**Computed mean nearest-neighbour distance and surface energy of films that contain beryllium**

This table lists mean nearest-neighbour distance and surface energy for 13 films that contain beryllium. All values were calculated with PET-OMAD-S in UPET 0.3.1.

| crystal | crystal structure | film | mean nearest-neighbour distance (Å) | surface energy (J/m²) |
|---|---|---|---|---|
| Be2Cd2HgTe5(11-20) | R3m | 4.3 Å | 2.5486 | 0.18 |
| Be3HgSe2S2(11-20) | R3m | 3.6 Å | 2.1181 | 0.23 |
| ZnBeHgTe3(010) | Cm | 4.3 Å | 2.4649 | 0.25 |
| BeCdTeSe(11-20) | P3m1 | 6.2 Å | 2.3266 | 0.33 |
| Be2Cd3TeS4(100) | I-4m2 | 5.8 Å | 2.2789 | 0.40 |
| BeTe(110) | zinc blende | 5.9 Å | 2.3802 | 0.53 |
| MgBe2As2(11-20) | P-3m1 | 7.5 Å | 2.3221 | 0.81 |
| BeCdSn2P4(100) | I-4 | 8.5 Å | 2.3327 | 0.81 |
| BeGeAs2(11-20) | R3m | 7.6 Å | 2.2688 | 0.82 |
| NaBeAs(11-20) | P6_3/mmc | 9.6 Å | 2.3870 | 0.91 |
| BeAu(001) | P2_13 | 9.3 Å | 2.3820 | 1.30 |
| Be3Cu(001) | C2/m | 12.8 Å | 2.1913 | 2.17 |
| Ta2Be(101) | I4/mcm | 5.7 Å | 2.4276 | 3.00 |

Knowing the mean nearest-neighbour distance of a crystal here says little about its surface energy. The mean nearest-neighbour distance ranges from 2.1181 Å for Be3HgSe2S2(11-20) to 2.5486 Å for Be2Cd2HgTe5(11-20).